This table gives calculated mean nearest-neighbour distance, surface energy and work function for 10 films with (001) faces. The method is PBE, and the calculations were done in SIESTA.

```
crystal       crystal structure    film  mean nearest-neighbour distance (Å)  surface energy (J/m²)  work function (eV)
Ba2CuO3(001)               Immm  19.4 Å                               2.2297                   0.46                1.32
TiSi(001)                  Pnma   7.5 Å                               2.4684                   2.52                3.77
Al(001)                     fcc   4.0 Å                               2.8608                   1.07                4.11
Cu(001)                     fcc   7.1 Å                               2.5396                   1.79                4.36
RuSi(001)                 P2_13   9.4 Å                               2.4274                   2.22                4.51
TiAl2(001)             I4_1/amd  18.1 Å                               2.7414                   1.67                3.99
Ni2SiGe(001)             P2_1/m   5.8 Å                               2.3171                   1.43                4.19
VNi2(001)                  Immm  18.8 Å                               2.5101                   2.94                4.51
Mg2Zn(001)                 C2/c  12.5 Å                               2.9242                   0.70                3.38
Na(001)                   Pm-3n   7.5 Å                               3.3425                   0.29                1.74
```

Where the surface energy is higher, the work function is mostly larger too. Not every crystal fits. TiSi(001) has the higher surface energy (2.52 J/m², against 1.43 J/m² for Ni2SiGe(001)) but the smaller work function (3.77 eV, against 4.19 eV).